Table of surface energy and electron affinity for films with (11-20) faces

The table below lists the surface energy and electron affinity of 9 films with (11-20) faces. All values were calculated with PBE in VASP.

```
crystal           crystal structure   film  surface energy (J/m²)  electron affinity (eV)
LuF3(11-20)                   P-3m1  3.9 Å                    0.1                    2.20
Y2SeO2(11-20)                 P-3m1  3.8 Å                    0.9                    2.59
RbKGeF6(11-20)                 P3m1  8.8 Å                    0.3                    2.69
CaGa2P2(11-20)             P6_3/mmc  3.9 Å                    0.6                    3.16
CaAl2GaAs(11-20)               P3m1  8.5 Å                    0.6                    3.59
ScCuS2(11-20)                  P3m1  9.4 Å                    0.6                    3.85
CdS(11-20)                 wurtzite  6.3 Å                    0.3                    4.09
Al2SbAs(11-20)                 P3m1  6.3 Å                    0.5                    4.49
AlGa2P3(11-20)                 P3m1  5.8 Å                    0.8                    4.99
```

The surface energy ranges from 0.1 J/m² for LuF3(11-20) to 0.9 J/m² for Y2SeO2(11-20). In this table the surface energy and the electron affinity show no clear relation to each other. A mean surface energy of 0.7 J/m² is found for the 3 crystals that contain gallium, against 0.5 J/m² for all other crystals in the table.